**Crystals of space group P-4m2: band gaps**

Using PBE in SIESTA 5.4.2, we calculated the band gaps of 12 crystals of space group P-4m2, and the results are listed below. For the record, LDA was used to relax the crystal structures before these values were calculated. Unlike the other columns, the mean atomic mass comes straight from the formula rather than from the calculations.

| crystal | band gap (eV) | mean atomic mass (u) |
|---|---|---|
| Co3Ni3Pt2 | 0.000 | 93 |
| La2Fe3AuSi4 | 0.000 | 75 |
| La2Ti3AuSi4 | 0.000 | 73 |
| Ga2AsP | 1.303 | 61 |
| Hf4TiWSi2O16 | 0.000 | 52 |
| Hf4TiSi2SnO16 | 3.878 | 50 |
| LaNbO4 | 1.355 | 49 |
| TiTaO4 | 0.000 | 49 |
| Hf4TiSi2GeO16 | 4.209 | 48 |
| YNbO4 | 1.673 | 41 |
| ScNbO4 | 1.794 | 34 |
| NbAlO4 | 2.227 | 31 |

- In the series ScNbO4 1.794 eV, YNbO4 1.673 eV, LaNbO4 1.355 eV, only one element changes, moving down its group, and the band gap falls at every step.
- Crystals with a larger band gap tend to have a lower mean atomic mass, though there are exceptions.
- Counterexample: Ga2AsP, band gap 1.303 eV, mean atomic mass 61 u, against TiTaO4, band gap 0.000 eV, mean atomic mass 49 u. The band gap is larger for Ga2AsP, the mean atomic mass higher.
- A mean band gap of 2.696 eV applies to the 3 crystals that contain hafnium, against 0.928 eV for all other entries.

Calculated with PBE, band gaps are usually somewhat smaller than in measurements.